Survey of formation energy, Poisson's ratio and Young's modulus across crystals of three elements

We consider 16 crystals of three elements. Their formation energy, Poisson's ratio and Young's modulus were computed in VASP at the r2SCAN level and are listed below. The mean atomic mass depends only on the formula. It is therefore not an outcome of the calculations.

\begin{tabular}{lrrrrr}
\hline
crystal & structure & formation energy (eV/atom) & Poisson's ratio & mean atomic mass (u) & Young's modulus (GPa) \\
\hline
In2BiAs & P-4m2 & -0.189 & 0.3000 & 128.4 & 54 \\
CsSnI3 & cubic perovskite & -1.184 & 0.2851 & 126.5 & 23 \\
Hf3AlN & Cmcm & -1.092 & 0.2306 & 115.3 & 269 \\
Cd4TeSe3 & P3m1 & -0.691 & 0.3640 & 101.8 & 39 \\
AlGa3Sb4 & Cm & -0.224 & 0.2401 & 90.4 & 84 \\
BaPbO3 & Imma & -1.956 & 0.3409 & 78.5 & 112 \\
Cu3AsSe4 & P-43m & -0.194 & 0.3489 & 72.7 & 63 \\
Ga6As5N & P31m & -0.396 & 0.2398 & 67.2 & 131 \\
Si2GeSn & P-4m2 & 0.122 & 0.2201 & 61.9 & 123 \\
B2SbAs & R3m & 0.183 & 0.1549 & 54.6 & 246 \\
ScInN2 & Pmn2\_1 & -0.993 & 0.3460 & 46.9 & 132 \\
Sc3GaO & Pm-3m & -1.659 & 0.2364 & 44.1 & 178 \\
TiNbN2 & P4/mmm & -1.564 & 0.2754 & 42.2 & 417 \\
CdCN2 & R-3m & -0.066 & 0.3904 & 38.1 & 65 \\
NbV3C4 & Pm-3m & -0.554 & 0.2109 & 36.7 & 541 \\
Ge2SiN4 & spinel & -0.382 & 0.1923 & 32.8 & 509 \\
\hline
\end{tabular}

The Young's modulus reaches its maximum for NbV3C4 and its minimum for CsSnI3. The two values are 541 GPa and 23 GPa. On the whole, the Young's modulus is lower where the Poisson's ratio is higher. This is a tendency, not a law. TiNbN2 is an exception. Its Poisson's ratio is higher than that of Si2GeSn (0.2754 against 0.2201). Yet its Young's modulus, 417 GPa, is higher than that of Si2GeSn, 123 GPa.